Crystals that contain germanium: minimum direct gap and effective electron mass

The minimum direct gap and effective electron mass of 14 crystals that contain germanium were obtained from r2SCAN calculations run in VASP, and the results are tabulated here. The calculations used structures previously relaxed with LDA.

| crystal | structure | minimum direct gap (eV) | electron mass (mₑ) |
|---|---|---|---|
| LuTaGe2O6 | Fm-3m | 1.837 | 0.295 |
| HfGeO4 | Pc | 4.633 | 0.620 |
| HfSi4GeN8 | R3m | 2.125 | 0.360 |
| SiGe5N8 | I-4 | 3.122 | 0.276 |
| In2Cd3GeO8 | Cm | 1.077 | 0.194 |
| Ge5SnN8 | I-4 | 2.150 | 0.211 |
| HfGe5N8 | I-4 | 2.160 | 0.249 |
| MgGeO3 | R-3 | 5.114 | 0.364 |
| ZrGe2SnO6 | P4/mmm | 2.015 | 0.307 |
| Si3GeO8 | C2/m | 4.979 | 0.479 |
| Si3Ge3N8 | R3 | 3.869 | 0.368 |
| HfGeSn2O8 | Cmm2 | 2.763 | 0.305 |
| MgZnGe2O6 | R3 | 4.032 | 0.308 |
| Ge2SnO6 | C222 | 3.375 | 0.407 |

Crystals with a larger minimum direct gap mostly had a larger effective electron mass as well. The tendency did not hold for SiGe5N8 and HfSi4GeN8. SiGe5N8 had a minimum direct gap of 3.122 eV and an effective electron mass of 0.276 mₑ, while HfSi4GeN8 had 2.125 eV and 0.360 mₑ, so the larger minimum direct gap came with the smaller effective electron mass. The largest minimum direct gap in the table, 5.114 eV, was found for MgGeO3. The smallest, 1.077 eV, was found for In2Cd3GeO8.